The numbers below are calculated, not measured. They give Young's modulus and elastic constant C33 for 9 crystals of space group I4_1/amd, from PET-OMAD-S runs in UPET.

```
crystal	Young's modulus (GPa)	C33 (GPa)
SnSiO4	237	430.62
YScN2	314	374.22
ScAsO4	182	347.42
LuPO4	172	284.06
LuVO4	127	256.75
YTaO4	113	252.25
P2Se	147	242.39
SrCu2O2	64	203.11
SiGe2	108	112.06
```

SnSiO4 has the highest elastic constant C33, at 430.62 GPa. SiGe2 has the lowest, at 112.06 GPa. If you sort by elastic constant C33, the Young's modulus mostly rises along with it. A higher elastic constant C33 tends to mean a higher Young's modulus. The trend breaks for SnSiO4 and YScN2. Their elastic constants C33 are 430.62 GPa and 374.22 GPa, their Young's moduli 237 GPa and 314 GPa. So SnSiO4 has the higher elastic constant C33 but a lower Young's modulus.